**Net spin moment per atom, lattice parameter a and density of crystals of space group I4mm that contain oxygen**

For 7 crystals of space group I4mm that contain oxygen, net spin moment per atom, lattice parameter a and density were calculated with PBEsol in VASP 6.6.1 and are tabulated below.

```
crystal   net moment per atom (μB)  a (Å)  density (g/cm³)
CuSnO2                       0.000  3.811             5.79
KCeIrO4                      0.026  3.926             7.75
LuScNiO4                     0.082  3.629             7.62
SrCaVO4                      0.118  3.743             4.68
BaHfFeO4                     0.345  3.725             7.87
SrCrInO4                     0.411  3.791             6.19
GdMnInO4                     1.474  3.827             7.48
```

GdMnInO4 has the largest net spin moment per atom (1.474 μB), CuSnO2 the smallest (0.000 μB). Sorting by net spin moment per atom reveals no consistent pattern in the lattice parameter a.